For 8 crystals of the CsCl type, the table gives the lattice parameter a and electron mean free path at 300 K as calculated with r2SCAN in the unnamed plane-wave code.

| crystal | a (Å) | electron mean free path at 300 K (nm) |
|---|---|---|
| VRe | 3.02 | 12.27 |
| VW | 3.07 | 8.54 |
| TiOs | 3.08 | 59.67 |
| HfOs | 3.24 | 79.61 |
| ZrOs | 3.27 | 57.30 |
| LuAu | 3.50 | 6.26 |
| YMg | 3.82 | 4.07 |
| NaSr | 4.54 | 33.38 |

The electron mean free path at 300 K does not follow the lattice parameter a in any clear way here. Among the crystals, 3 contain osmium. Their mean electron mean free path at 300 K is 65.53 nm, that of the others 12.90 nm.

The electron mean free path at 300 K of HfOs, 79.61 nm, is the longest in the table, and that of YMg, 4.07 nm, is the shortest. Although the lattice parameter a of VRe (3.02 Å) is close to that of TiOs (3.08 Å), their electron mean free path at 300 K differs clearly: 12.27 nm against 59.67 nm.